# Point defects in crystals that contain selenium: maximum atomic spin moment and change in volume per atom

Listed below are the maximum atomic spin moment and change in volume per atom of 14 point defects in crystals that contain selenium. The numbers come from calculations with r2SCAN as the method and VASP 6.6.1 as the code.

| crystal | crystal structure | defect | max. spin moment of an atom (μB) | change in volume (%) |
|---|---|---|---|---|
| MgSe | zinc blende | 12.5% I | 0.03 | 4.5 |
| GaCuSe2 | I-42d | 25% Hf | 0.43 | 3.5 |
| Zn2TeSe | R3m | Sb-doped, cell of 28 atoms | 0.22 | 2.7 |
| ZnSe | wurtzite | Sn-doped, cell of 36 atoms | 0.53 | 1.6 |
| Cd2TeSe | R3m | Sb-doped, cell of 28 atoms | 0.23 | 1.3 |
| Mg2SnSe3 | Immm | Bi-doped, cell of 30 atoms | 0.30 | 0.5 |
| MgCr5Se8 | F-43m | V-doped, cell of 28 atoms | 3.87 | 0.2 |
| NaCrSe2 | R-3m | Cd-doped, cell of 28 atoms | 3.28 | 0.0 |
| RbLiSe | P4/nmm | Pt-doped, cell of 24 atoms | 0.56 | 0.0 |
| VSe | Cmcm | Fe-doped, cell of 32 atoms | 3.33 | −0.2 |
| MnSbSe2I | C2/m | 16.7% Sn | 4.42 | −0.2 |
| Mg3Te2Se | I-4m2 | 6.67% Mn | 4.41 | −0.3 |
| PtSnSe4 | Imma | Fe-doped, cell of 24 atoms | 2.19 | −1.3 |
| Cr2Se3 | R-3 | 12.5% Co | 3.21 | −3.0 |

The change in volume per atom and the maximum atomic spin moment move mostly in opposite directions: a larger change in volume per atom usually goes with a smaller maximum atomic spin moment. Compare V-doped MgCr5Se8 with Fe-doped PtSnSe4: although V-doped MgCr5Se8 has the larger change in volume per atom, 0.2 % as opposed to −1.3 %, its maximum atomic spin moment (3.87 μB) is larger than that of Fe-doped PtSnSe4 (2.19 μB). Another case of this kind involves MnSbSe2I with 16.7% Sn and Cr2Se3 with 12.5% Co. Although MnSbSe2I with 16.7% Sn has the larger change in volume per atom of the two, −0.2 % compared with −3.0 %, its maximum atomic spin moment of 4.42 μB is larger than the value of 3.21 μB found for Cr2Se3 with 12.5% Co. Of all crystals in the table, MgSe with 12.5% I has the largest change in volume per atom, at 4.5 %, and Cr2Se3 with 12.5% Co the smallest, at −3.0 %.